Crystals that contain nickel: transverse speed of sound and Young's modulus

Each row is one of 12 crystals that contain nickel, with its calculated transverse speed of sound and Young's modulus. The method was PBEsol, and the program was VASP.

```
crystal	structure	transverse speed of sound (km/s)	Young's modulus (GPa)
AlGaNiPd	P4mm	2.5	144.0
CdCoNiGe	P4mm	2.5	154.0
Nb2Al3Ni	P6_3/mmc	4.3	277.8
NiPt5Si3	Amm2	1.8	131.9
Ni3Ge2	P-6m2	2.7	170.2
Ni8WMo	P4/m	3.1	272.9
ZrTiNi2Ge2	P-4m2	3.5	220.3
ZrNiGe2	P4/nmm	3.2	196.7
Al3Ni	P-6m2	2.5	72.0
Al4Ni3Ru	Im-3m	3.5	209.5
NiPd	P4/nmm	2.7	208.5
FeNiSi2	Pmn2_1	4.4	305.7
```

Sort the rows by transverse speed of sound, and the Young's modulus mostly rises along with it. Al4Ni3Ru and Ni8WMo go against this. Al4Ni3Ru has the higher transverse speed of sound (3.5 km/s against 3.1 km/s) but the lower Young's modulus (209.5 GPa against 272.9 GPa). The transverse speed of sound of FeNiSi2 is the highest here, at 4.4 km/s. That of NiPt5Si3 is the lowest, at 1.8 km/s.